Crystals that contain gallium: Fermi velocity and density of states near the Fermi level

Calculations with PBEsol in FLEUR were carried out for 13 crystals that contain gallium, and the resulting Fermi velocity and density of states near the Fermi level are tabulated below. All structures had been relaxed with r2SCAN before the values were calculated. Unlike the other values, the mean atomic mass is obtained from the formula alone.

```
crystal     structure  mean atomic mass (u)  mean Fermi velocity (×10⁵ m/s)  DOS within 0.2 eV of the Fermi level (states/eV per atom)
MgGaIn2         I-4m2                  80.9                            12.5                                                       0.39
MgAl2Ga         I-4m2                  37.0                            12.4                                                       0.36
Ga2Pt    antifluorite                 111.5                            10.5                                                       0.39
Ga2TeS         P4/mmm                  74.8                             8.9                                                       0.35
GaP         rock salt                  50.3                             8.3                                                       0.54
GaNi        CsCl type                  64.2                             7.3                                                       0.43
Ta2GaC            R3m                 110.9                             5.4                                                       0.35
AlGaRu2        P4/mmm                  74.7                             4.5                                                       0.82
AlGaIr2        P4/mmm                 120.3                             3.4                                                       0.40
Ti2GaN            R3m                  44.9                             3.4                                                       0.46
BaAlGa          P-6m2                  78.0                             3.1                                                       0.70
AlGaCo2        P4/mmm                  53.6                             2.4                                                       0.60
Mn3Ga      Cu3Au type                  58.6                             2.0                                                       1.18
```

The Fermi velocity mostly decreases as the density of states near the Fermi level increases. MgGaIn2 does not follow this tendency. Compared with Ga2TeS, it has the higher density of states near the Fermi level (0.39 states/eV per atom against 0.35 states/eV per atom), but the higher Fermi velocity (12.5 ×10⁵ m/s against 8.9 ×10⁵ m/s). In addition, Ga2Pt deviates from the tendency when compared with Ta2GaC. Its density of states near the Fermi level is higher (0.39 states/eV per atom compared with 0.35 states/eV per atom), whereas its Fermi velocity is higher than that of Ta2GaC (10.5 ×10⁵ m/s compared with 5.4 ×10⁵ m/s).